Crystals of space group R-3m that contain carbon: calculated density and mean nearest-neighbour distance

We calculate the density and mean nearest-neighbour distance of 9 crystals of space group R-3m that contain carbon with vdW-DF-C09, using SIESTA 5.4.2, and collect the results in the table below. The mean atomic mass is not a result of the calculations. It follows directly from the formula.

\begin{tabular}{lrrr}
\hline
crystal & mean atomic mass (u) & density (g/cm³) & mean nearest-neighbour distance (Å) \\
\hline
Zr5Al2C3 & 55 & 5.6 & 2.4315 \\
Hf5Al2C3 & 98 & 10.4 & 2.3990 \\
Zr5C2N3 & 52 & 7.1 & 2.2955 \\
Zr4WC5 & 61 & 8.3 & 2.2880 \\
Hf5C2N3 & 96 & 13.5 & 2.2645 \\
Ti5Al2C3 & 33 & 4.2 & 2.2511 \\
Ti5C2N3 & 31 & 5.3 & 2.1196 \\
CrPC & 32 & 4.9 & 2.0704 \\
SiC & 20 & 3.0 & 1.8279 \\
\hline
\end{tabular}

The mean nearest-neighbour distance ranges from 1.8279 Å for SiC up to 2.4315 Å for Zr5Al2C3. In general, a larger mean nearest-neighbour distance goes with a higher mean atomic mass in this table. Zr5Al2C3 does not fit this tendency: its mean nearest-neighbour distance is larger than that of Hf5C2N3 (2.4315 Å against 2.2645 Å), yet its mean atomic mass is lower, 55 u against 96 u. A similar mean nearest-neighbour distance does not guarantee a similar mean atomic mass: Zr4WC5 and Hf5C2N3 have 2.2880 Å and 2.2645 Å, but 61 u and 96 u. Go down the group in Ti5Al2C3 2.2511 Å, Zr5Al2C3 2.4315 Å, Hf5Al2C3 2.3990 Å, and the mean nearest-neighbour distance changes direction along the way.